This table holds calculated lattice parameter c and volume per atom for 9 crystals of space group I4/mcm that contain oxygen. The method was SevenNet-l3i5+D3(BJ), run in SevenNet.

```
crystal  c (Å)  volume per atom (Å³)
BaZrO3   8.477                15.130
SrHfO3   8.299                13.675
SrZrO3   8.413                14.126
LaAlO3   7.620                10.897
CaSnO3   8.177                12.753
SrSnO3   8.301                13.504
CaTiO3   7.798                11.248
SrTiO3   7.858                11.994
BaPbO3   8.792                16.130
```

Compare the lattice parameter c with the volume per atom. In most cases the crystal whose lattice parameter c is larger also has the larger volume per atom. SrSnO3 and SrHfO3 break the pattern. With 8.301 Å against 8.299 Å, SrSnO3 has the larger lattice parameter c. Its volume per atom of 13.504 Å³ is smaller than the 13.675 Å³ of SrHfO3. BaPbO3 has the largest lattice parameter c in the table, at 8.792 Å. LaAlO3 has the smallest lattice parameter c, at 7.620 Å. Going down a group gives no steady trend here: SrTiO3 7.858 Å, SrZrO3 8.413 Å, SrHfO3 8.299 Å. The lattice parameter c does not rise or fall all the way.